### Band gap and surface energy of films that contain bismuth

For 14 films that contain bismuth, the table gives the band gap and surface energy. The calculations used r2SCAN as implemented in the unnamed code.

```
crystal           crystal structure    film  band gap (eV)  surface energy (J/m²)
AgPtBi2(11-20)                P-3m1   8.9 Å          0.000                   0.67
CdSiBi2(110)                  I-42d  11.5 Å          0.278                   0.38
Bi2SO2(100)                    Pnnm   7.6 Å          1.983                   0.53
SrBiIO2(100)                   Cmcm   5.9 Å          3.143                   0.73
PbBi(110)                    P4/mmm  12.5 Å          0.000                   0.34
InBi(010)                      Immm  15.5 Å          0.000                   0.38
Hf4BiAsP2(11-20)              P-6m2   3.7 Å          0.000                   1.13
LaNiBi(110)            half-Heusler   4.7 Å          0.750                   0.83
Ni3Sn3Bi(010)                    Cm   4.1 Å          0.000                   0.90
K2ZnCdBi2(11-20)              P-6m2   4.8 Å          1.271                   0.37
AlBiO3(11-20)                   R-3   7.6 Å          3.075                   0.86
SrBiClO2(100)                  Cmcm   5.7 Å          2.859                   0.83
ThBiSe(101)                  P4/nmm  11.6 Å          0.000                   0.47
Li9Bi2Sb(001)                  Immm  21.0 Å          0.990                   0.56
```

Crystals that contain oxygen (4 of them) have a mean band gap of 2.765 eV, compared with 0.329 eV for the others. In this set, the surface energy does not follow the band gap in any clear way.